## Net spin moments per atom results for crystals that contain selenium

Calculations with HSE06 in VASP 6.6.1 were carried out for 14 crystals that contain selenium. The table lists the resulting net spin moments per atom. The structures were not relaxed in these runs. They had been relaxed earlier with PBEsol. Unlike the other columns, the mean atomic mass came directly from the composition.

```
crystal,net moment per atom (μB),mean atomic mass (u)
MnZnSe2 (P-3m1),1.25,69.6
TiCrSe2 (P-3m1),1.00,64.5
MnBi2Se4 (C2/m),0.71,112.7
MoSe2 (Pa-3),0.68,84.6
Li2VSe2 (P-4m2),0.60,44.6
MnIn2AgSeS3 (Cm),0.57,70.9
MnSe2 (Pa-3),0.34,71.0
Cu2SeSO8 (Amm2),0.17,30.5
ZnCoCu4Pb2Se8 (Amm2),0.15,89.0
MnZnTeSe (Cm),0.00,81.7
VSe (Cmcm),0.00,65.0
CdCoSe2 (Cm),0.00,82.3
KFeSe2 (C2/c),0.00,63.2
NbVSe2O2 (Cmmm),0.00,55.6
```

A pair with almost equal mean atomic mass but distinct net spin moment per atom was MnZnSe2 and MnIn2AgSeS3: 69.6 u and 70.9 u, against 1.25 μB and 0.57 μB. Across these crystals, the mean atomic mass gave no useful indication of the net spin moment per atom.